Outward shift of the neighbours and defect formation energy calculated for gallium vacancies in crystals that contain arsenic

The outward shift of the neighbours and defect formation energy of 14 gallium vacancies in crystals that contain arsenic are listed in the table below. All values were calculated at the PET-OMat-S level with UPET.

| crystal | crystal structure | defect | mean outward shift of neighbours (Å) | defect formation energy (eV) |
|---|---|---|---|---|
| Al2Ga3SbAs4 | R3m | Ga vacancy (site 1 of 3), cell of 29 atoms | -0.372 | 1.558 |
| AlGa3Sb2As2 | Pmm2 | Ga vacancy (site 2 of 4), cell of 31 atoms | -0.332 | 1.823 |
| Ga4Sb3As | P3m1 | Ga vacancy (site 3 of 4), cell of 31 atoms | -0.266 | 1.826 |
| Ga6Sb3As2P | Pm | Ga vacancy (site 2 of 6), cell of 23 atoms | -0.275 | 1.975 |
| Al2Ga3Sb3As2 | R3m | Ga vacancy (next to 1 As and 3 Sb), cell of 29 atoms | -0.311 | 2.003 |
| Al3Ga3SbAs5 | P3m1 | Ga vacancy (next to 3 As and 1 Sb), cell of 47 atoms | -0.267 | 2.435 |
| Ga2SbAs | Pmm2 | Ga vacancy (next to 3 As and 1 Sb), cell of 23 atoms | -0.258 | 2.447 |
| GaInSbAs | P3m1 | Ga vacancy (next to 4 As), cell of 31 atoms | -0.095 | 2.478 |
| Ga6SbAs5 | P3m1 | Ga vacancy (site 2 of 6), cell of 35 atoms | -0.182 | 2.776 |
| AlGa2SbAs2 | Imm2 | Ga vacancy (next to 4 As), cell of 29 atoms | -0.191 | 2.884 |
| Ga3AlAs4 | P3m1 | Ga vacancy (site 1 of 3), cell of 31 atoms | -0.112 | 3.031 |
| Al2Ga5As7 | R3m | Ga vacancy (site 4 of 5), cell of 41 atoms | -0.177 | 3.073 |
| AlGa5As6 | P3m1 | Ga vacancy (site 2 of 5), cell of 35 atoms | -0.168 | 3.120 |
| Ga3As2P | P3m1 | Ga vacancy (site 6 of 6), cell of 35 atoms | -0.203 | 3.143 |

A tendency for the defect formation energy to be higher in crystals whose outward shift of the neighbours is larger can be seen in the table. This tendency does not hold for the Ga vacancy in GaInSbAs and the Ga vacancy in Ga3As2P. Although the Ga vacancy in GaInSbAs has the larger outward shift of the neighbours of the two (-0.095 Å against -0.203 Å), its defect formation energy, 2.478 eV, is lower than that of the Ga vacancy in Ga3As2P, 3.143 eV. The defect formation energy ranges from 1.558 eV for the Ga vacancy in Al2Ga3SbAs4 to 3.143 eV for the Ga vacancy in Ga3As2P.

The defects are considered in the neutral state, with energies given for exchange of atoms with the pure elements.